Computed values for crystals of four elements: mean nearest-neighbour distance and effective hole mass

We look at 6 crystals of four elements in this table. The columns hold the mean nearest-neighbour distance and effective hole mass. Every value was calculated with VASP using LAK.

```
crystal     structure  mean nearest-neighbour distance (Å)  hole mass (mₑ)
Li2GeTeO6          R3                                 1.91            2.11
HfSiGe2O8        Immm                                 1.85            1.62
TiSnPb2O6         R3m                                 2.09            0.84
HfTiPb2O6        P4mm                                 2.06            0.59
KScTeS            R3m                                 2.88            0.41
Al3InSbAs3       Ima2                                 2.55            0.25
```

For KScTeS the mean nearest-neighbour distance is 2.88 Å. No crystal in the table goes above that. For HfSiGe2O8 it is 1.85 Å, and none goes below. A rough rule holds in this set. A larger effective hole mass tends to come with a smaller mean nearest-neighbour distance. Treat it as a tendency only. The trend does not hold for every pair. Compare Li2GeTeO6 with HfSiGe2O8. The effective hole mass of Li2GeTeO6 is 2.11 mₑ, that of HfSiGe2O8 is 1.62 mₑ. But the mean nearest-neighbour distance of Li2GeTeO6 is larger, at 1.91 Å against 1.85 Å.

Keep in mind that not every crystal here has been made. Some exist only on paper, and the calculations cannot tell which.